For 9 crystals that contain barium, the formation energy, mean nearest-neighbour distance and band gap below were computed with optPBE-vdW using VASP. Mean atomic mass comes from the formula, not from the calculations.

```
crystal            structure  formation energy (eV/atom)  mean nearest-neighbour distance (Å)  mean atomic mass (u)  band gap (eV)
Ba3SrCu4O8                Cm                       -1.89                                 2.08                    55          0.000
BaAl3Cu                 I4mm                       -0.30                                 2.78                    56          0.000
BaCuSn3                 I4mm                       -0.42                                 2.89                   111          0.000
CsBaBr3                 Pnma                       -2.39                                 3.31                   102          4.335
BaSiO3      cubic perovskite                       -2.71                                 2.07                    43          1.182
BaO2                  I4/mmm                       -2.18                                 1.92                    56          2.534
BaCuGe3                 I4mm                       -0.37                                 2.75                    84          0.000
BaGa3Cu                 I4mm                       -0.40                                 2.76                    82          0.000
Ba2ScBiO6                R-3                       -2.68                                 2.26                    62          1.561
```

The band gap mostly falls as the formation energy rises: a higher formation energy tends to come with a smaller band gap. CsBaBr3 goes against this: its formation energy is higher than that of BaSiO3 (-2.39 eV/atom against -2.71 eV/atom), yet its band gap is larger (4.335 eV against 1.182 eV). The highest formation energy belongs to BaAl3Cu (-0.30 eV/atom), the lowest to BaSiO3 (-2.71 eV/atom). The 5 crystals that contain copper average -0.68 eV/atom in formation energy, the others -2.49 eV/atom.